**Films that contain calcium: mean nearest-neighbour distance and surface energy**

Listed: 9 films that contain calcium, with their mean nearest-neighbour distance and surface energy from PET-MAD-S 1.6 calculations in UPET.

```
crystal           crystal structure    film  mean nearest-neighbour distance (Å)  surface energy (J/m²)
CaB6(110)                     Pm-3m  14.6 Å                                1.846                    3.4
SrCaGe(001)                    Pnma   9.2 Å                                3.028                    0.7
CaZn2Sb2(10-11)               P-3m1  13.6 Å                                2.751                    0.4
CaSi2(11-20)              CdI2 type   5.8 Å                                2.651                    0.8
CaAl2Ge2(11-20)               P-3m1   4.2 Å                                2.600                    0.9
Ca2AuBi(110)                Heusler   7.9 Å                                3.165                    0.6
CaTiO3(001)                    Pnma   8.0 Å                                1.962                    1.3
Ca4P2O(100)                  I4/mmm  11.3 Å                                2.515                    1.1
BaCaGa4P4(11-20)              P-3m1   3.9 Å                                2.418                    0.6
```

The mean nearest-neighbour distance is largest for Ca2AuBi(110) (3.165 Å) and smallest for CaB6(110) (1.846 Å). In most cases, the crystal with the larger mean nearest-neighbour distance has the lower surface energy. An exception: the mean nearest-neighbour distance of CaSi2(11-20) is larger than that of BaCaGa4P4(11-20) (2.651 Å against 2.418 Å), but its surface energy is higher (0.8 J/m² against 0.6 J/m²).